### Calculated longitudinal speed of sound, density and transverse speed of sound for a set of crystals that contain selenium

Gathered in the table are 14 crystals that contain selenium, together with their longitudinal speed of sound, density and transverse speed of sound as calculated with the unnamed code using r2SCAN.

```
crystal     structure  longitudinal speed of sound (km/s)  density (g/cm³)  transverse speed of sound (km/s)
Mg7ZnSe8         Cmmm                                5.36              4.4                               3.2
Al2Se3           Immm                                5.10              4.5                               3.1
MgCd3Se2S2       P3m1                                4.10              4.6                               1.9
ScSe        NiAs type                                5.61              5.0                               3.2
AlInCu2Se4        I-4                                4.40              5.3                               2.3
GaInAg2Se4        I-4                                3.64              5.6                               1.7
Cd2HgSe2S        P3m1                                3.48              6.1                               1.6
Ba2AlOsSe6      Fm-3m                                3.93              6.4                               1.9
Zr6TeSe5        P-62m                                5.40              7.2                               3.1
Hg5Se2S3        I-4m2                                3.11              7.6                               1.4
Pb3SeS2         P-3m1                                3.56              7.7                               2.0
Pb4Te3Se          R3m                                2.84              7.8                               1.6
Pb4Se3S         Pm-3m                                3.41              7.9                               1.9
PdPt3Te7Se         P1                                3.76              9.6                               1.8
```

Taken together, the entries show the longitudinal speed of sound falling as the density grows in most cases, so that a higher density mostly goes with a lower longitudinal speed of sound. One departure from the trend concerns Zr6TeSe5 and MgCd3Se2S2. Although the density of Zr6TeSe5 is higher, at 7.2 g/cm³ compared with 4.6 g/cm³, its longitudinal speed of sound is higher, 5.40 km/s against 4.10 km/s. Another case runs against the tendency. Although the density of PdPt3Te7Se (9.6 g/cm³) is higher than that of Hg5Se2S3 (7.6 g/cm³), its longitudinal speed of sound, at 3.76 km/s, is higher than the 3.11 km/s found for Hg5Se2S3. Those 3 crystals in the table that contain tellurium show a mean density of 8.2 g/cm³, the rest one of 5.9 g/cm³. Some of the crystals considered here exist only on paper, and calculations of this kind do not reveal whether all of them can be made.